### Maximum atomic spin moment and distance to the site's neighbours in a set of point defects in crystals that contain gallium

The table gives the maximum atomic spin moment and distance to the site's neighbours of 11 point defects in crystals that contain gallium, all of which I computed at the PBE level using VASP.

```
crystal    crystal structure                      defect  max. spin moment of an atom (μB)  mean distance to neighbours (Å)
V3Ga                   Pm-3n  Zn-doped, cell of 32 atoms                              0.00                             2.69
GaBO3                   R-3c                     4.17% N                              0.55                             1.46
Al5GaN6                   R3  Ge-doped, cell of 48 atoms                              0.19                             2.04
ScGaO3                   R3c                     8.33% N                              0.52                             2.14
Al4GaInN6               P3m1  Hg-doped, cell of 36 atoms                              0.14                             2.28
AlGaIn2O6                 R3  Zn-doped, cell of 40 atoms                              0.07                             2.15
AlGaO3                    Cm                     16.7% N                              0.56                             1.92
Al3GaO6                   R3  Sn-doped, cell of 40 atoms                              0.33                             2.20
GaInO3                   R-3  Zn-doped, cell of 40 atoms                              0.10                             2.11
Al2GaInN4                 Pm                     12.5% C                              0.25                             2.02
MgAlGaO4                 R3m                     6.25% N                              0.52                             2.01
```

A larger distance to the site's neighbours mostly goes along with a smaller maximum atomic spin moment in this set. An exception is found for Sn-doped Al3GaO6 and Zn-doped GaInO3: the distance to the site's neighbours of Sn-doped Al3GaO6 is larger (2.20 Å against 2.11 Å), yet its maximum atomic spin moment is larger (0.33 μB against 0.10 μB). Averaged over the 4 crystals that contain indium, the maximum atomic spin moment is 0.14 μB. The remaining crystals average 0.38 μB. Al2GaInN4 with 12.5% C and MgAlGaO4 with 6.25% N have nearly the same distance to the site's neighbours (2.02 Å and 2.01 Å) but clearly different maximum atomic spin moments (0.25 μB and 0.52 μB). Of all entries, AlGaO3 with 16.7% N has the largest maximum atomic spin moment (0.56 μB) and Zn-doped V3Ga the smallest (0.00 μB).